### Crystals of two elements: maximum atomic spin moments

The table lists maximum atomic spin moments for 10 crystals of two elements, calculated with r2SCAN+rVV10 in VASP 6.6.1. All crystals were first relaxed with PBEsol, and the calculations were then performed on the relaxed structures. The mean atomic mass depends only on the formula of a crystal and is therefore not part of the calculated results.

| crystal | structure | max. spin moment of an atom (μB) | mean atomic mass (u) |
|---|---|---|---|
| Cu2Ru | antifluorite | 1.65 | 76.1 |
| GdO | zinc blende | 6.85 | 86.6 |
| NiO | rock salt | 1.69 | 37.3 |
| Co4Rh | Immm | 1.96 | 67.7 |
| TiF2 | fluorite | 1.76 | 28.6 |
| Co2Cu | P-3m1 | 1.90 | 60.5 |
| MnO | rock salt | 4.51 | 35.5 |
| LuFe2 | cubic Laves | 2.26 | 95.6 |
| YNi5 | P6/mmm | 0.45 | 63.7 |
| SrNi5 | P6/mmm | 0.57 | 63.5 |

In maximum atomic spin moment, the table spans from YNi5, at 0.45 μB, up to GdO, at 6.85 μB. Within this set, there is no evident tendency linking mean atomic mass with maximum atomic spin moment. The 3 crystals that contain oxygen have a mean maximum atomic spin moment of 4.35 μB, compared with 1.51 μB for the others.